The calculated density of states near the Fermi level, maximum atomic spin moment and energy above the bulk of a set of sheets that contain phosphorus

Here are 7 sheets that contain phosphorus, each with its density of states near the Fermi level, maximum atomic spin moment and energy above the bulk as calculated using PBE+D3(BJ) in GPAW 26.7.0.

| crystal | form | DOS within 0.2 eV of the Fermi level (states/eV per atom) | max. spin moment of an atom (μB) | energy above the bulk (J/m²) |
|---|---|---|---|---|
| VPBr | 4 layers | 0.855 | 0.4 | 0.71 |
| CaNiPI | 2 layers | 0.802 | 0.3 | 0.40 |
| Fe2PBr | single layer | 0.610 | 2.3 | 0.52 |
| V2AsPS6 | 2 layers | 0.528 | 1.7 | 0.41 |
| TiPS3 | 2 layers | 0.455 | 0.5 | 0.45 |
| NiPSeS2 | 2 layers | 0.374 | 1.2 | 0.39 |
| NiPS3 | single layer | 0.232 | 1.2 | 0.37 |

A higher density of states near the Fermi level tends to go with a higher energy above the bulk in this table. The trend is not without exceptions. The density of states near the Fermi level of CaNiPI is higher than that of TiPS3, 0.802 states/eV per atom compared with 0.455 states/eV per atom, but the energy above the bulk of CaNiPI is lower: 0.40 J/m² against 0.45 J/m². The density of states near the Fermi level spans the range from 0.232 states/eV per atom for NiPS3 to 0.855 states/eV per atom for VPBr.